# Crystals of space group P-6m2: shear modulus, maximum zone-centre phonon frequency without LO shift, mean nearest-neighbour distance and Debye temperature

The table below has 13 crystals of space group P-6m2 in it. The columns are shear modulus, maximum zone-centre phonon frequency without LO shift, mean nearest-neighbour distance and Debye temperature. None of it is measured. It all comes from MACE-MPA-0 runs in MACE.

```
crystal,shear modulus (GPa),"max. phonon at Γ, no LO shift (cm⁻¹)",mean nearest-neighbour distance (Å),elastic Debye temperature (K)
TaCrMo2N4,158.2,553.2,2.1496,614.90
TiMo2N3,174.7,606.7,2.1595,729.32
Zr3MoN4,121.9,551.0,2.2598,587.12
Ni4Te3Se,26.1,201.4,2.6243,231.29
TiCo6Mo,90.2,248.0,2.4927,468.04
YSc2AlO6,47.5,786.7,2.0340,497.39
GaNi3Bi,31.0,235.5,2.4364,240.93
Zr2TaNbN4,154.2,622.7,2.2325,599.20
Mn2CdTe3,12.3,151.6,2.9257,156.84
TaCo6W,110.0,266.0,2.4975,431.85
Zr6AlSiC4,114.8,587.9,2.4045,588.62
CoIrRu2,174.0,249.4,2.5950,491.05
Ru4WMo3,84.1,166.8,2.7342,357.72
```

The mean nearest-neighbour distance and the maximum zone-centre phonon frequency without LO shift mostly pull in opposite directions. The crystals with the larger mean nearest-neighbour distance tend to have the lower maximum zone-centre phonon frequency without LO shift. Here's an exception. The mean nearest-neighbour distance of Zr2TaNbN4, 2.2325 Å, is larger than the 2.1496 Å of TaCrMo2N4. Even so, the maximum zone-centre phonon frequency without LO shift of Zr2TaNbN4 is higher: 622.7 cm⁻¹, where TaCrMo2N4 has 553.2 cm⁻¹.

Which crystal has the highest maximum zone-centre phonon frequency without LO shift? That's YSc2AlO6, at 786.7 cm⁻¹. The lowest belongs to Mn2CdTe3, at 151.6 cm⁻¹. There are 4 crystals here that contain nitrogen. On average their maximum zone-centre phonon frequency without LO shift is 583.4 cm⁻¹, against 321.5 cm⁻¹ for the remaining ones. Here's a pair worth a look. Mean nearest-neighbour distance: 2.4364 Å for GaNi3Bi, 2.4045 Å for Zr6AlSiC4. Close. Maximum zone-centre phonon frequency without LO shift: 235.5 cm⁻¹ and 587.9 cm⁻¹. Not close.